Crystals that contain oxygen: maximum atomic spin moments

We ran PBEsol0 calculations in the unnamed code on 12 crystals that contain oxygen, and what you see in the table are the resulting maximum atomic spin moments. One thing to keep in mind: the structures were relaxed beforehand with a different method, PBEsol. Keep in mind that the mean atomic mass comes from the formula, not from the calculations. Calculations of this kind do not show whether all of these crystals can be made, and some of them exist only on paper.

| crystal | mean atomic mass (u) | max. spin moment of an atom (μB) |
|---|---|---|
| TiTaV2O8 (Cm) | 38.2 | 1.342 |
| V2NiO6 (P-1) | 28.5 | 1.639 |
| Ta2NiO6 (P-1) | 57.4 | 1.687 |
| ZnCr2O4 (I4_1/amd) | 33.3 | 2.436 |
| MgCr2O4 (I4_1/amd) | 27.5 | 2.443 |
| Sr2MnGeO6 (P-3m1) | 39.9 | 2.609 |
| GaFeO3 (R32) | 34.7 | 3.928 |
| ScFeO3 (R32) | 29.8 | 3.947 |
| V2Mn2O7 (C2/m) | 29.4 | 3.963 |
| ScFeBi2O6 (R3) | 61.5 | 3.975 |
| InFeO3 (R32) | 43.7 | 3.978 |
| NbVMn2O7 (Cm) | 33.2 | 4.013 |

So here the maximum atomic spin moment doesn't follow the mean atomic mass in any obvious way. Take the 4 crystals that contain iron. Their mean maximum atomic spin moment is 3.957 μB. For the remaining crystals it's 2.517 μB.